# Table of density, mean nearest-neighbour distance and net spin moment per atom for crystals of three elements

We calculated the density, mean nearest-neighbour distance and net spin moment per atom of 6 crystals of three elements with PBE. The calculations were run in GPAW 26.7.0, and the results are collected in the table below.

| crystal | density (g/cm³) | mean nearest-neighbour distance (Å) | net moment per atom (μB) |
|---|---|---|---|
| Co2NiPt (I4/mmm) | 12.572 | 2.57 | 1.172 |
| Ni3Ag2Au (P-3m1) | 11.397 | 2.64 | 0.103 |
| MnCuSe2 (P3m1) | 5.065 | 2.43 | 1.049 |
| FeCoO3 (R-3) | 5.743 | 1.92 | 0.730 |
| NbMnAs2 (P-3m1) | 7.323 | 2.53 | 0.728 |
| CrCuSe2 (R-3m) | 6.355 | 2.60 | 0.756 |

The largest mean nearest-neighbour distance in the table belongs to Ni3Ag2Au (2.64 Å). The smallest mean nearest-neighbour distance belongs to FeCoO3 (1.92 Å). The density and the mean nearest-neighbour distance tend to go together here. Where the density is higher, the mean nearest-neighbour distance is mostly larger as well. One exception is Co2NiPt. Its density is higher than that of Ni3Ag2Au (12.572 g/cm³ against 11.397 g/cm³), yet its mean nearest-neighbour distance is smaller (2.57 Å against 2.64 Å).